Crystals of space group P-4m2: elastic constant C44, lattice parameter a and elastic constant C13

Each of the 12 crystals of space group P-4m2 in the table has its elastic constant C44, lattice parameter a and elastic constant C13 listed, as calculated with Stillinger-Weber in LAMMPS 22 Jul 2025.

| crystal | C44 (GPa) | a (Å) | C13 (GPa) |
|---|---|---|---|
| CdZnS2 | 31.94 | 4.0005 | 51.28 |
| Zn2TeS | 37.83 | 4.0809 | 68.14 |
| Zn3CdSe4 | 30.13 | 4.0833 | 43.67 |
| Zn6Te3SeS2 | 37.56 | 4.1041 | 64.37 |
| Zn3CdTe2Se2 | 29.88 | 4.2020 | 47.82 |
| Hg4TeSeS2 | 23.80 | 4.2615 | 47.16 |
| Cd2TeS | 32.55 | 4.3166 | 36.77 |
| Hg2TeS | 22.24 | 4.3241 | 44.87 |
| Hg6Te5S | 18.73 | 4.4874 | 38.09 |
| ZnHg3Te4 | 17.55 | 4.4896 | 36.13 |
| Cd4Te3Se | 25.79 | 4.4979 | 33.65 |
| Hg4Te3Se | 18.53 | 4.4991 | 36.85 |

In most pairs, the crystal with the larger lattice parameter a has the lower elastic constant C13. An exception appears with Zn3CdTe2Se2 (lattice parameter a 4.2020 Å, elastic constant C13 47.82 GPa) and Zn3CdSe4 (lattice parameter a 4.0833 Å, elastic constant C13 43.67 GPa): the crystal with the larger lattice parameter a, Zn3CdTe2Se2, has the higher elastic constant C13. The lattice parameter a ranges from 4.0005 Å for CdZnS2 up to 4.4991 Å for Hg4Te3Se.